For 12 crystals of space group I4/mmm, the table gives the elastic constant C33, elastic constant C12 and maximum zone-centre phonon frequency without LO shift obtained from PBE calculations in the unnamed plane-wave code.

<table>
<tr><th>crystal</th><th>C33 (GPa)</th><th>C12 (GPa)</th><th>max. phonon at Γ, no LO shift (cm⁻¹)</th></tr>
<tr><td>Cs2RbBr3</td><td>24</td><td>10.6</td><td>81.1</td></tr>
<tr><td>Cs2RbF3</td><td>39</td><td>17.5</td><td>187.1</td></tr>
<tr><td>NbGe2</td><td>302</td><td>112.2</td><td>211.3</td></tr>
<tr><td>YScPb</td><td>140</td><td>47.4</td><td>211.4</td></tr>
<tr><td>Na4LiBr5</td><td>39</td><td>14.1</td><td>228.3</td></tr>
<tr><td>YScSi</td><td>179</td><td>52.9</td><td>272.3</td></tr>
<tr><td>Al2Pt</td><td>342</td><td>154.5</td><td>423.5</td></tr>
<tr><td>Sc3In2N5</td><td>293</td><td>66.5</td><td>607.7</td></tr>
<tr><td>Sc3Ga2N5</td><td>354</td><td>49.6</td><td>673.8</td></tr>
<tr><td>Sc4AlN5</td><td>380</td><td>64.8</td><td>743.2</td></tr>
<tr><td>Sc3Al2N5</td><td>399</td><td>50.3</td><td>773.6</td></tr>
<tr><td>YIn2BN4</td><td>477</td><td>50.8</td><td>945.2</td></tr>
</table>

The elastic constant C33 and the maximum zone-centre phonon frequency without LO shift tend to rise together: crystals with a higher elastic constant C33 mostly show a higher maximum zone-centre phonon frequency without LO shift. Compare NbGe2 and Na4LiBr5. Although the elastic constant C33 of NbGe2 is higher (302 GPa against 39 GPa), its maximum zone-centre phonon frequency without LO shift (211.3 cm⁻¹) is lower than the 228.3 cm⁻¹ of Na4LiBr5.